# Work function and maximum atomic spin moment of films that contain germanium

Below you will find 9 films that contain germanium with their work function and maximum atomic spin moment, all of them computed with PBE in Quantum ESPRESSO.

```
crystal            crystal structure                     film  work function (eV)  max. spin moment of an atom (μB)
VWMoSi2Ge(100)                     –    8 Å, V at the surface               3.991                             0.929
CrMoSiGe(001)                   P2_1                   14.5 Å               4.203                             1.938
FeCo2Ge(110)                 Heusler                    8.1 Å               4.720                             2.947
Cr3GeSb2(10-10)                    –  10 Å, Ge at the surface               4.514                             2.719
MnGeSn(100)                   P4/nmm                    4.3 Å               4.230                             3.444
MnFeGe4(100)                       –   9 Å, Ge at the surface               4.516                             2.671
Mn3Cr2Al5Ge5(100)                  –  10 Å, Cr at the surface               4.454                             2.446
MnAlGe(100)                   P4/nmm                    9.7 Å               4.591                             2.697
Na2Mn3Al5Ge5(100)                  –  10 Å, Na at the surface               2.275                             2.415
```

Of all the crystals here, MnGeSn(100) has the largest maximum atomic spin moment (3.444 μB), while VWMoSi2Ge(100) has the smallest (0.929 μB). As a rule, a larger work function goes with a larger maximum atomic spin moment in this table, with some exceptions. Compare MnFeGe4(100) and MnGeSn(100): the work function is larger for MnFeGe4(100) (4.516 eV, against 4.230 eV), but the maximum atomic spin moment is smaller (2.671 μB, against 3.444 μB).